**Density and mean nearest-neighbour distance of crystals that contain caesium**

This table gives calculated values of density and mean nearest-neighbour distance for 12 crystals that contain caesium. The calculations were done with PET-OMat-S in UPET 0.3.1. The mean atomic mass is fixed by the formula alone, so it does not depend on the calculations.

```
crystal       structure  density (g/cm³)  mean atomic mass (u)  mean nearest-neighbour distance (Å)
Cs2LaYZn2Te6       C2/m            4.911                 115.8                               2.9783
Cs4Ge3S3           Fmm2            3.655                  84.6                               2.8594
CsGeBr3             R3m            3.833                  89.1                               2.8618
CsAgMoS4          F-43m            2.455                  66.4                               2.5625
Cs3TaO8           I-42m            4.891                  59.0                               1.9375
Cs2TlNiF6         Fm-3m            5.832                  64.3                               2.3166
CsLiCoF4         P4/mmm            3.800                  39.3                               2.2016
CsScCl3        P6_3/mmc            3.055                  56.8                               2.8403
CsRbCdSnI6         P2/m            4.419                 121.1                               3.2268
CsRb3CuIrC4        P3m1            4.231                  69.3                               2.1954
CsYV2O6          P4/mmm            5.668                  42.0                               2.1043
Cs3SbBr6          Fm-3m            3.427                 100.0                               3.1978
```

The largest mean nearest-neighbour distance in this table is that of CsRbCdSnI6, 3.2268 Å, while the smallest is that of Cs3TaO8, 1.9375 Å. As a rule, crystals with a larger mean nearest-neighbour distance also have a higher mean atomic mass, though there are exceptions. Not every pair follows this. The mean atomic mass of CsScCl3 (56.8 u) is lower than that of CsRb3CuIrC4 (69.3 u), even though CsScCl3 has a larger mean nearest-neighbour distance, 2.8403 Å against 2.1954 Å. We see this again for CsLiCoF4 and Cs3TaO8. Here CsLiCoF4 has the larger mean nearest-neighbour distance, 2.2016 Å compared with 1.9375 Å for Cs3TaO8. Even so, its mean atomic mass is lower, at 39.3 u as opposed to 59.0 u.